# The minimum direct gaps of crystals of space group Cm that contain sulfur as calculated

For 15 crystals of space group Cm that contain sulfur, the following table gives the minimum direct gaps. These values come from calculations with optB86b-vdW, carried out in VASP 6.6.1. The structures used here were not relaxed with the same method but had been relaxed beforehand with PBE+D3(BJ). The mean atomic mass requires no calculation of the crystal at all, since it follows from the formula.

```
crystal      minimum direct gap (eV)  mean atomic mass (u)
Sn3Se4S2                        0.64                 81.79
WMo2Se3S3                       1.35                 78.76
Zr2Se3S                         0.21                 75.24
Ga8Te3Se3S2                     0.59                 77.60
Zr2SeS3                         0.42                 59.60
Mo2SeS3                         1.45                 61.18
WSeS                            1.64                 98.29
W2Se3S                          1.32                106.11
W2SeS3                          1.52                 90.47
W2MoSe2S4                       1.47                 83.31
Bi4Te3S3                        0.44                131.49
YBi2SbS6                        1.14                 82.10
WMoS4                           1.59                 68.01
Sn5Se7S3                        0.74                 82.84
Hf5Se7S3                        0.55                102.76
```

The minimum direct gap ranges from 0.21 eV for Zr2Se3S up to 1.64 eV for WSeS, so these two crystals mark the smallest and the largest minimum direct gap in the table. In this table, the minimum direct gap and the mean atomic mass show no clear relation to each other. If we separate out the 6 crystals that contain tungsten, their mean minimum direct gap is 1.48 eV, while the others average 0.69 eV.